Covered here: 19 crystals that contain iron, each with its mean nearest-neighbour distance, Poisson's ratio and bulk modulus as calculated by MACE-MPA-0 in MACE 0.3.16.

\begin{tabular}{lrrrr}
\hline
crystal & structure & mean nearest-neighbour distance (Å) & Poisson's ratio & bulk modulus (GPa) \\
\hline
Mg2FeB6 & C2/m & 1.9320 & 0.239 & 188.0 \\
La2FeBiO6 & R-3 & 2.1507 & 0.339 & 93.5 \\
BeFeCo2 & Heusler & 2.3780 & 0.294 & 196.3 \\
FePdAs2Se2 & P2\_1 & 2.3979 & 0.263 & 104.3 \\
Fe2Ni3 & C2/m & 2.4816 & 0.304 & 182.6 \\
Al2FeCo4Mo & R-3m & 2.4871 & 0.377 & 229.3 \\
MnFe4Ni11 & Cm & 2.4951 & 0.288 & 190.9 \\
MnFe2Co3Ni6 & Pmm2 & 2.4954 & 0.280 & 183.8 \\
Fe3Ni5 & Pm & 2.4979 & 0.314 & 179.7 \\
Fe2CoNi & P2/m & 2.5060 & 0.355 & 158.1 \\
YFeNi3Cu & P-6m2 & 2.5110 & 0.304 & 143.8 \\
TiFeCo2 & Heusler & 2.5173 & 0.369 & 177.9 \\
Fe3NiPt & P2/c & 2.5187 & 0.383 & 168.2 \\
Mn2FeNi4Pt & P4mm & 2.5248 & 0.260 & 150.6 \\
Fe3CoNiPt & P4mm & 2.5310 & 0.324 & 183.3 \\
Li6FeCl8 & Fm-3m & 2.5405 & 0.269 & 32.1 \\
FeCoNiPt & P4/mmm & 2.5505 & 0.291 & 211.4 \\
FeNiPt2 & Pmmm & 2.6625 & 0.320 & 214.4 \\
FePd3Pt4 & P-4m2 & 2.7374 & 0.349 & 218.2 \\
\hline
\end{tabular}

Comparing mean nearest-neighbour distance with Poisson's ratio across the entries reveals no clear pattern.

Whether every one of these crystals can be made is not shown by calculations like these, and some exist only on paper.